Calculated values of the maximum shift of a host atom, outward shift of the neighbours and defect formation energy are reported here for 12 point defects in crystals that contain tungsten. All calculations were carried out in VASP 6.6.1 at the r2SCAN level.

| crystal | crystal structure | defect | max. shift of a host atom (Å) | mean outward shift of neighbours (Å) | defect formation energy (eV) |
|---|---|---|---|---|---|
| W2MoC3 | P-6m2 | W-on-Mo antisite, cell of 24 atoms | 0.0 | −0.004 | 0.0 |
| WMo3 | P4/mmm | W-on-Mo antisite (next to 8 Mo), cell of 32 atoms | 0.0 | 0.002 | 0.0 |
| WSnO4 | I4_1md | W vacancy, cell of 23 atoms | 0.4 | 0.253 | 0.8 |
| TiWN2 | P3m1 | W vacancy (site 2 of 2), cell of 31 atoms | 0.3 | 0.093 | 1.1 |
| Ta2WMoN4 | P3m1 | W-on-Ta antisite (site 2 of 2), cell of 32 atoms | 0.1 | −0.009 | 1.5 |
| Al10WMo | P312 | Al vacancy (site 5 of 5), cell of 35 atoms | 0.1 | −0.024 | 2.2 |
| WMoO6 | P4cc | O vacancy (next to 1 Mo), cell of 31 atoms | 0.7 | 0.655 | 2.8 |
| WSiC2 | P3m1 | Si-on-C antisite (next to 4 Si), cell of 32 atoms | 0.6 | 0.300 | 3.5 |
| IrWO5 | Amm2 | Ir-on-W antisite, cell of 28 atoms | 0.5 | 0.038 | 5.6 |
| Ba2ZnWO6 | Fm-3m | Zn-on-Ba antisite, cell of 30 atoms | 0.7 | −0.012 | 5.8 |
| Sc3Al3WO12 | R3 | Al vacancy, cell of 37 atoms | 0.9 | 0.385 | 10.3 |
| WO3 | P-42_1m | W vacancy, cell of 31 atoms | 2.3 | −0.338 | 13.8 |

The mean maximum shift of a host atom is 0.9 Å for the 6 crystals that contain oxygen and 0.2 Å for all others. A tendency is seen for the maximum shift of a host atom to rise with the defect formation energy: a higher defect formation energy mostly goes with a larger maximum shift of a host atom. This tendency is not followed by the Al vacancy in Al10WMo and the W vacancy in WSnO4. Although the Al vacancy in Al10WMo has the higher defect formation energy (2.2 eV, compared with 0.8 eV for the W vacancy in WSnO4), its maximum shift of a host atom of 0.1 Å is smaller than the 0.4 Å of the W vacancy in WSnO4. Neutral defects are considered throughout, with energies referred to the pure elements as the source and sink of the exchanged atoms.